# Fermi velocity and density of states near the Fermi level for crystals of space group I4/mmm

Below are the Fermi velocity and density of states near the Fermi level of 13 crystals of space group I4/mmm. All values were calculated at the PBEsol level with FLEUR.

| crystal | mean Fermi velocity (×10⁵ m/s) | DOS within 0.2 eV of the Fermi level (states/eV per atom) |
|---|---|---|
| InSe | 5.07 | 0.16 |
| AlAu2 | 11.59 | 0.24 |
| MgAg3 | 12.79 | 0.29 |
| In | 15.16 | 0.44 |
| NbPd3 | 4.59 | 0.46 |
| Zr2Cu | 4.17 | 0.59 |
| TaNiSi2 | 3.01 | 0.75 |
| TaNiGe2 | 2.82 | 0.84 |
| HgPd3 | 3.18 | 0.86 |
| MnFe2Pt | 3.39 | 0.91 |
| Ba2Hg | 4.28 | 0.98 |
| AgRu3 | 3.71 | 1.28 |
| MnNi2 | 2.52 | 1.51 |

There is a general tendency for the Fermi velocity to be lower in crystals whose density of states near the Fermi level is higher, with some departures. One departure from the trend: Ba2Hg has a higher density of states near the Fermi level than TaNiSi2 (0.98 states/eV per atom versus 0.75 states/eV per atom), while its Fermi velocity is higher (4.28 ×10⁵ m/s versus 3.01 ×10⁵ m/s). The 3 crystals that contain nickel have a mean Fermi velocity of 2.78 ×10⁵ m/s, against 6.79 ×10⁵ m/s for the others. At the upper end of the Fermi velocity values is In with 15.16 ×10⁵ m/s. At the lower end is MnNi2 with 2.52 ×10⁵ m/s.